The table below covers 14 crystals of two elements and gives the maximum zone-centre phonon frequency without LO shift and volume per atom of each. PBE calculations in CP2K supply every value.

| crystal | structure | max. phonon at Γ, no LO shift (cm⁻¹) | volume per atom (Å³) |
|---|---|---|---|
| AlIr | CsCl type | 281.55 | 13.7 |
| ZrIr2 | cubic Laves | 247.76 | 17.0 |
| TaAs | WC type | 243.41 | 17.6 |
| InTe | rock salt | 73.24 | 31.3 |
| MoSi2 | P6_222 | 409.62 | 13.5 |
| CuPt3 | Pmmm | 218.61 | 14.9 |
| TiAl3 | Cu3Au type | 342.76 | 15.7 |
| NbC | P6_3/mmc | 647.24 | 13.3 |
| ZrS2 | fluorite | 261.33 | 20.6 |
| NiO | P4_2/mmc | 646.22 | 10.1 |
| WSi2 | P6_222 | 409.40 | 13.6 |
| TiAl3 | I4/mmm | 343.55 | 15.9 |
| IrTe2 | CdI2 type | 164.07 | 26.1 |
| Al2Co | CdI2 type | 341.89 | 13.6 |

As a rule, though not without exceptions, the maximum zone-centre phonon frequency without LO shift is lower where the volume per atom is larger. The tendency does not hold for ZrS2 and CuPt3. Although ZrS2 has a larger volume per atom (20.6 Å³, against 14.9 Å³ for CuPt3), its maximum zone-centre phonon frequency without LO shift of 261.33 cm⁻¹ is higher than the 218.61 cm⁻¹ of CuPt3. The table's largest volume per atom belongs to InTe (31.3 Å³), its smallest to NiO (10.1 Å³). Nearly equal volumes per atom (13.5 Å³ for MoSi2, 13.3 Å³ for NbC) go with clearly different maximum zone-centre phonon frequencies without LO shift (409.62 cm⁻¹ and 647.24 cm⁻¹).